## Summary of mean nearest-neighbour distance and surface energy for films with (010) faces that contain phosphorus

Using MACE with MACE-MPA-0, we calculated the mean nearest-neighbour distance and surface energy of 12 films with (010) faces that contain phosphorus. The table summarizes the values.

```
crystal           crystal structure    film  mean nearest-neighbour distance (Å)  surface energy (J/m²)
Al2GaAs2P(010)                 Imm2  11.9 Å                                2.398                    0.6
NiP(010)                       Pbca  10.3 Å                                2.221                    0.9
Ga3AsPN(010)                     Cm   5.5 Å                                2.087                    0.6
Ga2In2BiP3(010)                  Cm   8.2 Å                                2.469                    0.4
Co2W2BP(010)                 Pmn2_1  17.5 Å                                2.229                    2.7
GaIn3P4(010)                     Cm   4.1 Å                                2.420                    0.5
Ga3InSb2AsP(010)                 Cm   4.2 Å                                2.469                    0.4
Ag3SnP7(010)                 P2_1/m  16.5 Å                                2.303                    0.6
AlGaIn2P4(010)                   Cm   4.0 Å                                2.358                    0.5
Al6Sb3As2P(010)                  Cm   6.2 Å                                2.467                    0.5
Al3BP4(010)                      Cm   9.3 Å                                2.165                    0.6
Ga5As3P2(010)                    Cm   3.9 Å                                2.371                    0.6
```

NiP(010) and Co2W2BP(010) have nearly the same mean nearest-neighbour distance (2.221 Å and 2.229 Å), yet their values of surface energy differ clearly: 0.9 J/m² and 2.7 J/m². The mean nearest-neighbour distance and the surface energy mostly move in opposite directions. A crystal with a larger mean nearest-neighbour distance usually has a lower surface energy. Compare Co2W2BP(010) and Ga3AsPN(010): the mean nearest-neighbour distance is larger for Co2W2BP(010) (2.229 Å as opposed to 2.087 Å), yet the surface energy of Co2W2BP(010) is higher, at 2.7 J/m² against 0.6 J/m².